Logged here are 10 crystals that contain oxygen with their density of states near the Fermi level, net spin moment per atom and degree of spin polarisation near the Fermi level, computed at the PBEsol level using FLEUR MaX-R8.1. The geometries used here come from an earlier relaxation with PBE. Mean atomic masses are worked out from the formulae alone and are not part of the computed results.

```json
[
  {"crystal": "Pr2O3 (P-3m1)", "mean atomic mass (u)": 66, "DOS within 0.2 eV of the Fermi level (states/eV per atom)": 2.4, "net moment per atom (μB)": 0.8, "degree of spin polarisation (%)": 100},
  {"crystal": "Nd2SeO2 (P-3m1)", "mean atomic mass (u)": 80, "DOS within 0.2 eV of the Fermi level (states/eV per atom)": 4.9, "net moment per atom (μB)": 1.2, "degree of spin polarisation (%)": 100},
  {"crystal": "Sr2RuSnO6 (C2/m)", "mean atomic mass (u)": 49, "DOS within 0.2 eV of the Fermi level (states/eV per atom)": 0.5, "net moment per atom (μB)": 0.2, "degree of spin polarisation (%)": 100},
  {"crystal": "TaFePb2O6 (P4/mmm)", "mean atomic mass (u)": 75, "DOS within 0.2 eV of the Fermi level (states/eV per atom)": 0.3, "net moment per atom (μB)": 0.4, "degree of spin polarisation (%)": 51},
  {"crystal": "MoO2 (rutile)", "mean atomic mass (u)": 43, "DOS within 0.2 eV of the Fermi level (states/eV per atom)": 0.5, "net moment per atom (μB)": 0.6, "degree of spin polarisation (%)": 37},
  {"crystal": "AlRuBi2O6 (R3)", "mean atomic mass (u)": 64, "DOS within 0.2 eV of the Fermi level (states/eV per atom)": 0.5, "net moment per atom (μB)": 0.1, "degree of spin polarisation (%)": 90},
  {"crystal": "SrEu3O4 (Pm-3m)", "mean atomic mass (u)": 76, "DOS within 0.2 eV of the Fermi level (states/eV per atom)": 0.6, "net moment per atom (μB)": 2.6, "degree of spin polarisation (%)": 84},
  {"crystal": "Ba2TiRuO6 (Fm-3m)", "mean atomic mass (u)": 52, "DOS within 0.2 eV of the Fermi level (states/eV per atom)": 0.3, "net moment per atom (μB)": 0.2, "degree of spin polarisation (%)": 72},
  {"crystal": "Sr2TiRuO6 (I4/m)", "mean atomic mass (u)": 42, "DOS within 0.2 eV of the Fermi level (states/eV per atom)": 0.3, "net moment per atom (μB)": 0.2, "degree of spin polarisation (%)": 64},
  {"crystal": "La2AlCoO6 (P4/mmm)", "mean atomic mass (u)": 46, "DOS within 0.2 eV of the Fermi level (states/eV per atom)": 0.4, "net moment per atom (μB)": 0.1, "degree of spin polarisation (%)": 73}
]
```

Where the degree of spin polarisation near the Fermi level is higher, the density of states near the Fermi level is mostly higher as well, though not in every case. Compare Ba2TiRuO6 and MoO2. Although Ba2TiRuO6 has the higher degree of spin polarisation near the Fermi level (72 %, with 37 % for MoO2), its density of states near the Fermi level is lower, at 0.3 states/eV per atom against 0.5 states/eV per atom. The same happens with Sr2RuSnO6 and SrEu3O4. With 100 % for Sr2RuSnO6 against 84 % for SrEu3O4, Sr2RuSnO6 has the higher degree of spin polarisation near the Fermi level, and still its density of states near the Fermi level (0.5 states/eV per atom) is lower than that of SrEu3O4 (0.6 states/eV per atom).